Crystals that contain tin: shear modulus, density and maximum zone-centre phonon frequency without LO shift

For 19 crystals that contain tin I calculated the shear modulus, density and maximum zone-centre phonon frequency without LO shift with SevenNet-0, using SevenNet 0.13.0, and collected the results in the table below.

| crystal | shear modulus (GPa) | density (g/cm³) | max. phonon at Γ, no LO shift (cm⁻¹) |
|---|---|---|---|
| Al3InSn2O8 (Cm) | 30 | 4.80 | 813.05 |
| Si7Ge4Sn (Cm) | 31 | 3.72 | 393.54 |
| MgPt4Sn (F-43m) | 18 | 14.22 | 255.17 |
| Ca2TaSnO6 (P4/mmm) | 60 | 5.86 | 686.45 |
| Zr2SnPbO6 (R3m) | 41 | 6.56 | 739.74 |
| NiCu5Sn2 (Pmm2) | 23 | 9.05 | 209.41 |
| SiGeSn2 (P3m1) | 15 | 4.88 | 306.82 |
| Ti2MnSnO6 (R3) | 41 | 4.98 | 639.70 |
| HfSnPb2O6 (P4/m) | 78 | 9.52 | 719.27 |
| Ti5SnC6 (C2/m) | 127 | 5.53 | 653.71 |
| Ba4TlCdSn2 (R-3m) | 5 | 5.87 | 59.45 |
| MoSnS4 (Imma) | 13 | 4.19 | 315.73 |
| Si4GeSnN8 (Pm) | 76 | 4.15 | 1001.14 |
| V6GeSn (Pm-3) | 48 | 7.15 | 223.67 |
| Si2Ge3Sn (Imm2) | 19 | 4.52 | 335.87 |
| CaCu2Sn2 (C2/m) | 14 | 6.21 | 195.33 |
| ZnHgSn2O6 (R3) | 18 | 7.69 | 563.58 |
| SiGe2SnO8 (P2/m) | 117 | 5.82 | 829.79 |
| CuAg11Sn4 (Pm) | 11 | 9.37 | 140.04 |

If you sort by maximum zone-centre phonon frequency without LO shift, Si4GeSnN8 comes out on top with 1001.14 cm⁻¹ and Ba4TlCdSn2 at the bottom with 59.45 cm⁻¹. There is a general tendency for the shear modulus to be higher when the maximum zone-centre phonon frequency without LO shift is higher, but it is a tendency, not a strict rule. Compare ZnHgSn2O6 with V6GeSn. Although ZnHgSn2O6 has the higher maximum zone-centre phonon frequency without LO shift, 563.58 cm⁻¹ against 223.67 cm⁻¹, its shear modulus of 18 GPa is lower than that of V6GeSn, 48 GPa. Splitting the table helps here: 7 crystals contain oxygen, with a mean maximum zone-centre phonon frequency without LO shift of 713.08 cm⁻¹, while the others average 340.82 cm⁻¹.